Computed volume per atom and density of crystals with the fcc structure

The table below lists 9 crystals with the fcc structure with their volume per atom and density. All of these values come from PBE+D4 calculations run in VASP 6.6.1.

```
crystal,volume per atom (Å³),density (g/cm³)
Y,31.44,4.7
Tc,14.18,11.4
Au,17.30,18.9
Ca,41.84,1.6
Pt,15.20,21.3
Mg,22.68,1.8
W,16.12,18.9
Sb,26.04,7.8
Ni,10.57,9.2
```

If you scan the volume per atom column, the top value belongs to Ca with 41.84 Å³ and the bottom value to Ni with 10.57 Å³. As a rough pattern, crystals with a higher density tend to have a smaller volume per atom, though not every pair follows it. One pair that breaks the pattern is Au and Ni. The density of Au is 18.9 g/cm³ and that of Ni is 9.2 g/cm³, yet the volume per atom of Au, 17.30 Å³, is larger than the 10.57 Å³ of Ni. You might expect Au to be less dense than Ni, given its larger volume per atom. But its atoms are heavier on average, 197.0 u compared with 58.7 u, and since density is mean atomic mass over volume per atom, this decides it.